The following table collects the elastic constant C44 and elastic constant C33 for 9 crystals of space group P4mm that contain copper. Every entry comes from a calculation with EAM in LAMMPS.

```
crystal	C44 (GPa)	C33 (GPa)
Co3Ni3Cu2	108.90	219.90
Co2NiCu4Pt	86.74	174.74
Co2Cu4PdPt	76.91	164.42
ZrTiCu2	75.58	145.27
ZrTaCu2	75.57	160.99
CoCuAg2	63.31	146.94
CoCu2Ag3	60.68	131.85
NiCu2Ag	55.73	142.98
Ti7Al4Cu3	42.30	92.56
```

- If we sort by elastic constant C44, Co3Ni3Cu2 comes out on top with 108.90 GPa and Ti7Al4Cu3 ends up last with 42.30 GPa.
- As a rule, elastic constant C44 and elastic constant C33 move together in this table. A higher elastic constant C44 tends to come with a higher elastic constant C33, though not in every case.
- Compare ZrTiCu2 and ZrTaCu2. ZrTiCu2 has the higher elastic constant C44, 75.58 GPa against 75.57 GPa. But its elastic constant C33, 145.27 GPa, is lower than the 160.99 GPa of ZrTaCu2.
- The 3 crystals that contain nickel have a mean elastic constant C44 of 83.79 GPa. For the others, the mean is 65.72 GPa.